## Calculated values of elastic constant C12, elastic constant C13 and longitudinal speed of sound across crystals that contain gallium

Using VASP 6.6.1 at the PBEsol level, we calculated the elastic constant C12, elastic constant C13 and longitudinal speed of sound of 11 crystals that contain gallium. The results are tabulated below.

| crystal | structure | C12 (GPa) | C13 (GPa) | longitudinal speed of sound (km/s) |
|---|---|---|---|---|
| Zn2GaPN4 | I-4 | 140.7 | 156.34 | 7.71 |
| YAl2GaN4 | P-42m | 137.2 | 140.04 | 7.35 |
| Al2GaAsP2 | P3m1 | 50.3 | 41.68 | 6.44 |
| Zn4Ga2O7 | P6_3/mmc | 151.2 | 109.43 | 6.28 |
| GaIn2P3 | P3m1 | 44.9 | 39.32 | 5.10 |
| AlGaIn3As5 | R3m | 40.1 | 33.70 | 4.40 |
| NaGaS2 | I-42d | 29.8 | 31.69 | 4.18 |
| Ga3InSb4 | P-4m2 | 23.4 | 36.23 | 3.85 |
| SrGa2Cd2 | I4/mmm | 16.8 | 38.83 | 3.82 |
| Ga2TeS2 | I4_1md | 13.1 | 13.44 | 3.52 |
| GaInBiAs | R3m | 34.4 | 27.91 | 3.44 |

Crystals with a higher longitudinal speed of sound generally have a higher elastic constant C12 as well, although the trend is not without exceptions. Compare YAl2GaN4 with Zn4Ga2O7: the former has the higher longitudinal speed of sound, at 7.35 km/s against 6.28 km/s, but its elastic constant C12 of 137.2 GPa is lower than the 151.2 GPa of Zn4Ga2O7. Of the crystals listed, Zn4Ga2O7 has the highest elastic constant C12 (151.2 GPa) and Ga2TeS2 the lowest (13.1 GPa).